## Mean nearest-neighbour distance and density of states near the Fermi level of films with (100) faces that contain germanium

Listed below are mean nearest-neighbour distance and density of states near the Fermi level of 6 films with (100) faces that contain germanium. Every value was calculated with PBE using CP2K 2026.2.

```
crystal         crystal structure                     film  mean nearest-neighbour distance (Å)  DOS within 0.2 eV of the Fermi level (states/eV per atom)
Ti2Si3Ge(100)                  C2                    6.4 Å                                 2.55                                                       0.64
WMoSi2Ge2(100)                  –   8 Å, Ge at the surface                                 2.63                                                       0.59
NiPdGe2(100)               Pmn2_1                    3.6 Å                                 2.49                                                       0.58
Hf2Si3Ge(100)                  C2                    6.6 Å                                 2.64                                                       0.54
Ni4Si3Ge(100)                   –  10 Å, Ge at the surface                                 2.31                                                       0.43
Pd3GeSn2(100)                   –   9 Å, Ge at the surface                                 2.66                                                       0.43
```

In this table the mean nearest-neighbour distance and the density of states near the Fermi level show no clear relation. With 2.66 Å, Pd3GeSn2(100) has the largest mean nearest-neighbour distance in the table, while Ni4Si3Ge(100) has the smallest, 2.31 Å.